Results for crystals that contain magnesium: band gaps

The table below lists the band gaps I have calculated so far for 14 crystals that contain magnesium, using AM05 in ABINIT 10.8.3. For the structures I used geometries previously relaxed with PBEsol. The mean atomic mass column is taken from the formulas and not from any of the runs. The band gaps here come from AM05, which usually gives values smaller than measured ones.

| crystal | structure | mean atomic mass (u) | band gap (eV) |
|---|---|---|---|
| MgPbSeS | P3m1 | 86 | 1.09 |
| Mg4TeSeS2 | P3m1 | 46 | 1.49 |
| Mg4TiSiO8 | F-43m | 22 | 4.69 |
| Mg4HfSiO8 | F-43m | 31 | 4.36 |
| Mg2ZrTiO6 | Fm-3m | 28 | 1.24 |
| MgTe | rock salt | 76 | 0.42 |
| MgH2 | rutile | 9 | 3.50 |
| Mg4SiGeO8 | F-43m | 23 | 3.94 |
| Mg2ZnSnO4 | I4mm | 37 | 1.63 |
| CaMgH4 | I4_1md | 11 | 3.00 |
| MgSiS3 | Cc | 30 | 2.70 |
| Mg4SiSnO8 | F-43m | 27 | 3.18 |
| MgAl2S4 | spinel | 30 | 2.49 |
| MgZnO2 | Pm | 30 | 1.79 |

I see a general tendency for a higher mean atomic mass to go with a smaller band gap. The trend does not hold for Mg4HfSiO8 and Mg2ZrTiO6. Although the mean atomic mass of Mg4HfSiO8 is higher (31 u compared with 28 u), its band gap of 4.36 eV is larger than the 1.24 eV of Mg2ZrTiO6. Of the crystals in the table, Mg4TiSiO8 has the largest band gap (4.69 eV) and MgTe the smallest band gap (0.42 eV).